**A table of point defects in crystals that contain oxygen with their maximum gap near the Fermi level, substitution energy, distance to the site's neighbours and change in volume per atom**

The table covers 9 point defects in crystals that contain oxygen. Its columns give the maximum gap near the Fermi level, substitution energy, distance to the site's neighbours and change in volume per atom, computed with LDA in CP2K 2026.2.

```
crystal,crystal structure,defect,max. gap near the Fermi level (eV),substitution energy (eV),mean distance to neighbours (Å),change in volume (%)
GeSn3O8,P2,"Sb-doped, cell of 24 atoms",0.89,2.2,2.0550,2.40
MgZn3O4,P3m1,"La-doped, cell of 32 atoms",0.92,0.4,2.2264,4.97
Sn2SeO3,R-3m,"P-doped, cell of 24 atoms",0.95,2.3,2.5239,0.47
CdH2O2,P-3m1,"Al-doped, +1% biaxial strain in the (0001) plane, cell of 30 atoms",1.03,-3.1,1.9575,0.54
PbO,P6_3mc,"Bi-doped, cell of 32 atoms",1.09,1.2,2.2200,-0.32
MgZnO2,Cm,"Cd-doped, cell of 24 atoms",1.31,3.4,2.1554,2.59
GeO2,P4_2/mnm,"Se-doped, cell of 48 atoms",1.94,4.8,1.9850,1.72
Al3InO6,R3,"Sn-doped, cell of 40 atoms",3.22,6.8,2.0432,3.81
ZrO2,P4_2/nmc,"La-doped, cell of 24 atoms",3.97,3.4,2.3755,5.16
```

- Sn-doped Al3InO6 has the highest substitution energy in the table, at 6.8 eV. Al-doped CdH2O2 has the lowest substitution energy, at -3.1 eV.
- On the whole, a crystal with a higher substitution energy also has a larger maximum gap near the Fermi level. This is a tendency, not a law.
- Sb-doped GeSn3O8 is an exception. Its substitution energy is higher than that of Al-doped CdH2O2 (2.2 eV against -3.1 eV). Yet its maximum gap near the Fermi level is smaller: 0.89 eV against 1.03 eV.
- The same happens with P-doped Sn2SeO3 and Bi-doped PbO. Of the two, P-doped Sn2SeO3 has the higher substitution energy: 2.3 eV as against 1.2 eV. But the maximum gap near the Fermi level of P-doped Sn2SeO3 is smaller than that of Bi-doped PbO, at 0.95 eV as against 1.09 eV.